The table lists the surface energy, band gap and electron affinity of 8 films that contain oxygen, calculated with r2SCAN in the unnamed plane-wave code.

```
crystal           crystal structure    film  surface energy (J/m²)  band gap (eV)  electron affinity (eV)
SnO2(101)                    rutile  10.7 Å                   1.74          1.291                    6.21
SrSnO3(001)                    Pnma   8.6 Å                   1.41          1.826                    4.36
Li3AlGa2O6(010)                  Cm  13.8 Å                   0.88          2.211                    3.91
GaHO2(010)                     Pnma   7.4 Å                   1.46          3.223                    3.69
Mg2ZnCdO4(11-20)               P3m1   5.0 Å                   1.21          2.112                    3.59
AmRbO2F2(11-20)                R-3m   4.2 Å                   0.26          0.874                    3.23
RbReO4(001)                  I4_1/a   6.5 Å                   0.18          4.795                    2.93
ThZrTiO6(010)                    Cm   5.8 Å                   1.12          3.683                    2.60
```

- The electron affinity ranged from 2.60 eV for ThZrTiO6(010) to 6.21 eV for SnO2(101).
- A larger electron affinity was, as a rule, accompanied by a higher surface energy.
- The comparison of Li3AlGa2O6(010) with Mg2ZnCdO4(11-20) ran counter to this: an electron affinity of 3.91 eV against 3.59 eV came with a surface energy of 0.88 J/m² against 1.21 J/m², so the surface energy of Li3AlGa2O6(010) was lower.